Here we gather the calculated density and basal-plane product of resistivity and mean free path of 14 crystals of two elements. Every value was obtained with r2SCAN using the unnamed code.

| crystal | density (g/cm³) | basal-plane product of resistivity and mean free path (×10⁻¹⁶ Ω m²) |
|---|---|---|
| Ti3C2 (P-3m1) | 4.6 | 11.837 |
| Zr2Si (I4/mcm) | 6.0 | 28.224 |
| SrZn5 (P6/mmm) | 6.3 | 13.357 |
| Ti2Mo3 (R-3m) | 8.1 | 11.085 |
| CaPd5 (P6/mmm) | 8.8 | 11.879 |
| Cu5Ag (P4/mmm) | 9.5 | 7.148 |
| TaAs2 (I4/mmm) | 11.0 | 7.493 |
| V2W (I4/mmm) | 11.2 | 4.608 |
| ZrAu (P4/nmm) | 12.0 | 12.208 |
| Cu2Ir (I4/mmm) | 14.1 | 5.322 |
| Ta3Mo2 (R-3m) | 14.4 | 8.905 |
| CuW (P4/mmm) | 15.0 | 5.240 |
| IrRu3 (P-6m2) | 15.0 | 5.094 |
| CuPt3 (P4/mmm) | 18.7 | 4.730 |

The two ends of the table in density are CuPt3, with 18.7 g/cm³, and Ti3C2, with 4.6 g/cm³, the former having the highest density and the latter the lowest density. If we order the crystals by basal-plane product of resistivity and mean free path, we see that those with a larger basal-plane product of resistivity and mean free path mostly have a lower density, though not in every case.

A counterexample is provided by ZrAu, whose basal-plane product of resistivity and mean free path of 12.208 ×10⁻¹⁶ Ω m² is larger than the 11.085 ×10⁻¹⁶ Ω m² of Ti2Mo3, while its density (12.0 g/cm³) is nevertheless higher than the 8.1 g/cm³ of Ti2Mo3. Likewise, Ta3Mo2 has a larger basal-plane product of resistivity and mean free path than V2W, at 8.905 ×10⁻¹⁶ Ω m² compared with 4.608 ×10⁻¹⁶ Ω m², and yet the density of Ta3Mo2 (14.4 g/cm³) is higher than that of V2W (11.2 g/cm³).